Computed mean nearest-neighbour distance, density and density of states near the Fermi level for a set of crystals that contain copper

The following table gives the mean nearest-neighbour distance, density and density of states near the Fermi level of 13 crystals that contain copper, as calculated in GPAW with LDA. No calculation was needed for the mean atomic mass, since it follows from the formula.

```
crystal,mean atomic mass (u),mean nearest-neighbour distance (Å),density (g/cm³),DOS within 0.2 eV of the Fermi level (states/eV per atom)
MgCuPdSn (F-43m),78.2,2.7236,8.4,0.240
Cu3Ag3Sb2 (Pmm2),94.7,2.6617,9.7,0.274
NaCu2 (cubic Laves),50.0,2.6207,5.8,0.263
KCu2Se2 (I4/mmm),64.8,2.5896,5.5,0.497
TiAlCu (I4mm),46.1,2.5574,5.6,0.744
SrCu2Si2 (I4/mmm),54.2,2.5394,5.5,0.316
CaCu2Ge2 (I4/mmm),62.5,2.5361,6.3,0.296
MnAlCu2 (Heusler),52.3,2.4969,7.2,0.385
Cu3AsSe4 (P-43m),72.7,2.3532,5.9,0.375
Be3Cu (C2/m),22.6,2.1915,4.5,0.156
SrCdCuO3 (Imm2),51.9,2.0394,6.8,0.122
Cu2O3 (Pn-3m),35.0,1.9858,6.0,0.817
ZnCuO2 (P-4m2),40.2,1.9160,6.1,0.585
```

The mean nearest-neighbour distance ranges from 1.9160 Å for ZnCuO2 to 2.7236 Å for MgCuPdSn. In most cases, a larger mean nearest-neighbour distance goes together with a higher mean atomic mass. Compare NaCu2 and Cu3AsSe4: the mean nearest-neighbour distance is larger for NaCu2 (2.6207 Å as opposed to 2.3532 Å), yet the mean atomic mass of NaCu2 is lower, at 50.0 u against 72.7 u.